For 10 crystals of space group C2/m, we calculated the volumes per atom with PET-MAD-S 1.6, using UPET. The results are given below. The mean atomic mass is not a calculated result but follows directly from the chemical formula.

\begin{tabular}{lrr}
\hline
crystal & mean atomic mass (u) & volume per atom (Å³) \\
\hline
Sn2Te5 & 125 & 36.5 \\
CdPb3Se4 & 131 & 27.8 \\
Pb2BiSbS6 & 94 & 26.0 \\
ZrHf2SnS8 & 69 & 23.5 \\
WMo2 & 125 & 15.9 \\
Hf3CN2 & 96 & 11.9 \\
Sc3In2N5 & 43 & 11.8 \\
YSc4AlN6 & 32 & 11.4 \\
Sc3Ga2N5 & 34 & 10.6 \\
Sc3Al2N5 & 26 & 10.2 \\
\hline
\end{tabular}

Crystals with a larger volume per atom tend to have a higher mean atomic mass as well. Pb2BiSbS6 departs from this trend. Its volume per atom is larger than that of WMo2 (26.0 Å³ against 15.9 Å³), yet its mean atomic mass is lower (94 u against 125 u). A further exception involves ZrHf2SnS8 and Hf3CN2: ZrHf2SnS8 has the larger volume per atom (23.5 Å³ against 11.9 Å³ for Hf3CN2), while its mean atomic mass (69 u) is lower than that of Hf3CN2 (96 u). In the series Sc3Al2N5 10.2 Å³, Sc3Ga2N5 10.6 Å³, Sc3In2N5 11.8 Å³, the volume per atom rises at each step down the group. Hf3CN2 and Sc3In2N5 are close in volume per atom (11.9 Å³ versus 11.8 Å³) but differ clearly in mean atomic mass (96 u versus 43 u).